The density, Fermi velocity and volume per atom of 11 crystals of space group Pmm2 that contain carbon follow, all computed in Quantum ESPRESSO 7.5 with PBE.

| crystal | density (g/cm³) | mean Fermi velocity (×10⁵ m/s) | volume per atom (Å³) |
|---|---|---|---|
| SnGeSiC | 5.16 | 7.6 | 18.622 |
| GeSn2C | 5.93 | 6.3 | 22.544 |
| GeSnPbC | 6.96 | 6.0 | 24.490 |
| NbGeSnC | 5.92 | 4.4 | 20.790 |
| WMoSiC | 10.22 | 3.8 | 12.994 |
| TaNbCN | 11.09 | 3.7 | 11.229 |
| TaSiSnC | 8.26 | 3.5 | 17.069 |
| RuWCN | 12.63 | 3.4 | 10.216 |
| TaCrCN | 10.96 | 3.1 | 9.811 |
| VWC2 | 10.81 | 2.9 | 9.941 |
| TiWCN | 10.34 | 2.5 | 10.345 |

Across the table, volumes per atom and Fermi velocities mostly rise together. Compare GeSnPbC with SnGeSiC: the volume per atom of GeSnPbC is larger at 24.490 Å³ (against 18.622 Å³), but its Fermi velocity of 6.0 ×10⁵ m/s is lower than the 7.6 ×10⁵ m/s of SnGeSiC.

Compare also TiWCN with TaCrCN: the larger volume per atom belongs to TiWCN at 10.345 Å³, against 9.811 Å³ for TaCrCN, yet TiWCN has the lower Fermi velocity, 2.5 ×10⁵ m/s against 3.1 ×10⁵ m/s. Splitting the table gives a mean volume per atom of 21.611 Å³ for the 4 crystals that contain germanium and 11.658 Å³ for the rest. At the top in volume per atom stands GeSnPbC with 24.490 Å³, at the bottom TaCrCN with 9.811 Å³.